Bulk modulus, elastic constant C44 and volume per atom for a set of crystals of three elements

The bulk modulus, elastic constant C44 and volume per atom of 16 crystals of three elements were calculated with UPET at the PET-OMat-S level and are collected in the table.

```
crystal	structure	bulk modulus (GPa)	C44 (GPa)	volume per atom (Å³)
Al3GaS6	R3	92.2	36	17.83
ZrTaC	P3m1	166.5	47	15.46
HfAlC2	P4/mmm	199.3	106	11.46
Fe2Co3Ni2	I4mm	169.8	90	11.08
TiCr2Mo	Heusler	200.8	41	13.67
Al2CuRu3	P-3m1	203.1	76	13.33
CoWGe	P-62m	227.4	107	13.52
TiCuMo	P4/nmm	166.1	74	14.66
Zn4TeSe3	Pm-3m	52.2	25	20.75
SrPtSn3	I4mm	61.6	14	27.08
YScSn	I4/mmm	61.1	35	26.69
Sc2Ta2Al3	P6/mmm	107.5	70	18.36
AlFe2Co	P4/mmm	154.6	97	11.90
CuGeP2	I-42d	81.9	31	19.09
MgZr11Si8	P4/m	122.0	100	18.68
LiRuP	P-62m	134.8	77	12.75
```

The elastic constant C44 ranges from 14 GPa for SrPtSn3 to 107 GPa for CoWGe. In most cases a crystal with a larger volume per atom has a lower elastic constant C44. Compare MgZr11Si8 and TiCr2Mo: 18.68 Å³ against 13.67 Å³ for the volume per atom, but 100 GPa against 41 GPa for the elastic constant C44, so the elastic constant C44 of MgZr11Si8 is higher despite its larger volume per atom. CoWGe and Fe2Co3Ni2 are a further exception: CoWGe has the larger volume per atom (13.52 Å³ against 11.08 Å³), yet its elastic constant C44 is higher (107 GPa against 90 GPa). Although their volumes per atom are close, at 13.67 Å³ for TiCr2Mo and 13.52 Å³ for CoWGe, the elastic constants C44 differ clearly: 41 GPa against 107 GPa.